**Calculated shear modulus, Debye temperature and net spin moment per atom for crystals of space group I4/mmm**

The following table contains calculated values: the shear modulus, Debye temperature and net spin moment per atom of 8 crystals of space group I4/mmm, obtained with r2SCAN in the unnamed code.

```json
[
  {"crystal": "Ba2Fe2H2Se2O", "shear modulus (GPa)": 33, "elastic Debye temperature (K)": 307.15, "net moment per atom (μB)": 0.9},
  {"crystal": "Ba2Fe2Se2OF2", "shear modulus (GPa)": 36, "elastic Debye temperature (K)": 309.52, "net moment per atom (μB)": 0.9},
  {"crystal": "Cr2Pd5Pt", "shear modulus (GPa)": 65, "elastic Debye temperature (K)": 320.51, "net moment per atom (μB)": 0.8},
  {"crystal": "Al2NiPt5", "shear modulus (GPa)": 109, "elastic Debye temperature (K)": 358.93, "net moment per atom (μB)": 0.2},
  {"crystal": "Ru2Ge3", "shear modulus (GPa)": 71, "elastic Debye temperature (K)": 370.27, "net moment per atom (μB)": 0.3},
  {"crystal": "Sc2Zn4FeGe2", "shear modulus (GPa)": 51, "elastic Debye temperature (K)": 376.32, "net moment per atom (μB)": 0.2},
  {"crystal": "LiNi8", "shear modulus (GPa)": 90, "elastic Debye temperature (K)": 497.25, "net moment per atom (μB)": 0.6},
  {"crystal": "CrN", "shear modulus (GPa)": 193, "elastic Debye temperature (K)": 889.30, "net moment per atom (μB)": 0.0}
]
```

In general, a higher Debye temperature goes together with a smaller net spin moment per atom. An exception is LiNi8. Its Debye temperature of 497.25 K exceeds the 358.93 K of Al2NiPt5, but its net spin moment per atom, 0.6 μB, is larger than that of Al2NiPt5, 0.2 μB.